The table lists distance to the site's neighbours, change in volume per atom and density of states near the Fermi level for 8 point defects in crystals that contain nitrogen, calculated with PBEsol in VASP.

| crystal | crystal structure | defect | mean distance to neighbours (Å) | change in volume (%) | DOS within 0.4 eV of the Fermi level (states/eV per atom) |
|---|---|---|---|---|---|
| Hf3CN2 | P6_322 | 25% Se | 2.5171 | 10.3 | 0.24 |
| InN | rock salt | Se-doped, cell of 32 atoms | 2.5703 | 5.7 | 0.05 |
| TiWN2 | P-6m2 | 12.5% C | 2.1559 | 0.7 | 0.30 |
| Ta3Nb5N8 | P3m1 | 12.5% C | 2.2134 | 0.7 | 0.22 |
| HfTiCN | R3m | 25% O | 2.2630 | 0.3 | 0.31 |
| Fe3PdN | Pm-3m | 12.5% O | 1.9357 | 0.3 | 0.93 |
| CrMoN2 | P6_3/mmc | 25% Ti | 2.1200 | -0.7 | 0.58 |
| YSc5N6 | P-3m1 | Ti-doped, cell of 36 atoms | 2.1585 | -1.3 | 0.07 |

The highest density of states near the Fermi level belongs to Fe3PdN with 12.5% O (0.93 states/eV per atom), the lowest to Se-doped InN (0.05 states/eV per atom). Sorting by density of states near the Fermi level roughly reverses the order by distance to the site's neighbours: the higher the density of states near the Fermi level, the smaller the distance to the site's neighbours, on the whole. Compare Hf3CN2 with 25% Se with Ti-doped YSc5N6: the density of states near the Fermi level of Hf3CN2 with 25% Se is higher at 0.24 states/eV per atom (against 0.07 states/eV per atom), but its distance to the site's neighbours of 2.5171 Å is larger than the 2.1585 Å of Ti-doped YSc5N6.